**Results for crystals of space group I-4m2: volume per atom and density**

The table below lists the volume per atom and density of 11 crystals of space group I-4m2, as calculated with r2SCAN in VASP.

```
crystal    volume per atom (Å³)  density (g/cm³)
ZnHg2Te3                 33.089            7.104
GeSb2Te4                 31.797            6.167
In5Sb2As3                31.110            5.564
InSb                     27.584            7.121
GeSb2Se4                 26.094            5.746
Al2In3P5                 23.502            3.909
Al2InAs2N                19.104            4.819
YTaO4                    14.745            6.266
Si7C3                    14.702            2.627
NbAl2Ni                  14.526            5.875
TiNbCN                   10.489            6.601
```

In this table, density and volume per atom show no clear relation to each other. The mean atomic mass in u, divided by the volume per atom in Å³ and multiplied by 1.6605, gives the density in g/cm³.